Crystals that contain selenium: band gaps

Calculations with r2SCAN+D3(BJ) in VASP provide the band gaps of the 8 crystals that contain selenium shown in the table below. The structures used here are those obtained from a previous relaxation with PBE+D3(BJ). The column of mean atomic mass is obtained from the formula of each crystal rather than from the calculations.

```json
[
  {"crystal": "Ga4SeS3 (P3m1)", "mean atomic mass (u)": 56.76, "band gap (eV)": 1.7},
  {"crystal": "AlAsSe2S2 (P-4)", "mean atomic mass (u)": 53.99, "band gap (eV)": 1.4},
  {"crystal": "GaSe (P6_3mc)", "mean atomic mass (u)": 74.35, "band gap (eV)": 1.3},
  {"crystal": "Ga3InSe3S (P3m1)", "mean atomic mass (u)": 74.12, "band gap (eV)": 1.2},
  {"crystal": "Ga3Te2Se (Cm)", "mean atomic mass (u)": 90.56, "band gap (eV)": 1.0},
  {"crystal": "GaInSe2 (P-6m2)", "mean atomic mass (u)": 85.62, "band gap (eV)": 0.9},
  {"crystal": "Bi2Sb2Te2Se3S (Pm)", "mean atomic mass (u)": 118.57, "band gap (eV)": 0.3},
  {"crystal": "Sb2As2Te5Se (Pm)", "mean atomic mass (u)": 111.03, "band gap (eV)": 0.2}
]
```

As a rule, though with some exceptions, the crystals with a higher mean atomic mass are those with a smaller band gap. Ga4SeS3 departs from this trend. Its mean atomic mass is higher than that of AlAsSe2S2 (56.76 u against 53.99 u), yet its band gap is larger (1.7 eV against 1.4 eV).

The mean band gap is 0.5 eV among the 3 crystals that contain tellurium and 1.3 eV among those that do not. Within this set, the largest band gap belongs to Ga4SeS3 (1.7 eV), while the smallest band gap is found for Sb2As2Te5Se (0.2 eV).